### Results for films with (11-20) faces: mean nearest-neighbour distance and surface energy

The table lists mean nearest-neighbour distance and surface energy for 20 films with (11-20) faces. All values were calculated with PET-OMat-S in UPET.

\begin{tabular}{lrrrr}
\hline
crystal & crystal structure & film & mean nearest-neighbour distance (Å) & surface energy (J/m²) \\
\hline
Na2MnN2(11-20) & P-3m1 & 7.4 Å & 2.02 & -0.1 \\
Pb5TeS4(11-20) & R-3m & 4.3 Å & 2.76 & 0.2 \\
BaNa9(11-20) & P-6m2 & 3.9 Å & 3.47 & 0.2 \\
ZnHgS2(11-20) & R3m & 8.1 Å & 2.36 & 0.2 \\
PbTe(11-20) & NiAs type & 13.5 Å & 3.13 & 0.2 \\
Si3Ge2SnC2(11-20) & P3m1 & 3.6 Å & 1.97 & 0.6 \\
AlGaInP3(11-20) & P3m1 & 7.9 Å & 2.39 & 0.7 \\
Al2PN(11-20) & R3m & 5.2 Å & 1.98 & 0.8 \\
GaIr2Pb(11-20) & P-6m2 & 3.9 Å & 2.54 & 0.8 \\
LaCuGe(11-20) & P6\_3/mmc & 8.6 Å & 2.65 & 1.2 \\
HfN(11-20) & wurtzite & 6.9 Å & 2.05 & 1.3 \\
HfTiSbP(11-20) & P6\_3mc & 9.3 Å & 2.51 & 1.4 \\
CoNiSi4(11-20) & R-3m & 3.8 Å & 2.30 & 1.5 \\
WMoN2(11-20) & P6\_3/mmc & 5.6 Å & 2.08 & 1.8 \\
ZrHfN2(11-20) & P-6m2 & 9.5 Å & 2.18 & 1.9 \\
GaAl3N4(11-20) & P3m1 & 7.8 Å & 1.86 & 2.1 \\
NiPt(11-20) & R-3m & 4.0 Å & 2.55 & 2.1 \\
CoRh(11-20) & R-3m & 7.9 Å & 2.52 & 2.3 \\
TaB2(11-20) & P6/mmm & 9.3 Å & 1.99 & 2.5 \\
RuW(11-20) & R-3m & 4.1 Å & 2.53 & 2.6 \\
\hline
\end{tabular}

The surface energy does not follow the mean nearest-neighbour distance in any clear way. The mean nearest-neighbour distance ranges from 1.86 Å for GaAl3N4(11-20) to 3.47 Å for BaNa9(11-20). GaIr2Pb(11-20) and NiPt(11-20) have nearly the same mean nearest-neighbour distance, 2.54 Å and 2.55 Å. Their surface energy differs clearly, 0.8 J/m² against 2.1 J/m².